### Crystals of space group Imma compared by density, density of states near the Fermi level and mean nearest-neighbour distance

For 12 crystals of space group Imma, the density, density of states near the Fermi level and mean nearest-neighbour distance below were computed with PBEsol using Quantum ESPRESSO.

```
crystal  density (g/cm³)  DOS within 0.2 eV of the Fermi level (states/eV per atom)  mean nearest-neighbour distance (Å)
LaZn2                7.1                                                      0.798                               2.7546
ZrVRe               11.0                                                      0.594                               2.7407
HfVRe               14.2                                                      0.508                               2.7254
TaVRe               15.1                                                      0.886                               2.6608
HfVMn               10.8                                                      0.673                               2.6111
VRu                  9.6                                                      0.896                               2.5168
Si2Sn                4.0                                                      0.134                               2.4278
Ge4C                 5.5                                                      0.183                               2.2587
Si4C                 2.5                                                      0.137                               2.1558
SrNbO3               5.9                                                      0.262                               2.1343
TiMoN                7.4                                                      0.600                               2.0225
Si2C                 3.1                                                      0.274                               1.8158
```

At the extremes of density of states near the Fermi level stand VRu with 0.896 states/eV per atom and Si2Sn with 0.134 states/eV per atom. The density of states near the Fermi level mostly rises with the density: a higher density tends to come with a higher density of states near the Fermi level. HfVRe goes against this: its density is higher than that of LaZn2 (14.2 g/cm³ against 7.1 g/cm³), yet its density of states near the Fermi level is lower (0.508 states/eV per atom against 0.798 states/eV per atom). Averaged over the 3 crystals that contain silicon, the density of states near the Fermi level is 0.182 states/eV per atom, against 0.600 states/eV per atom for the remainder.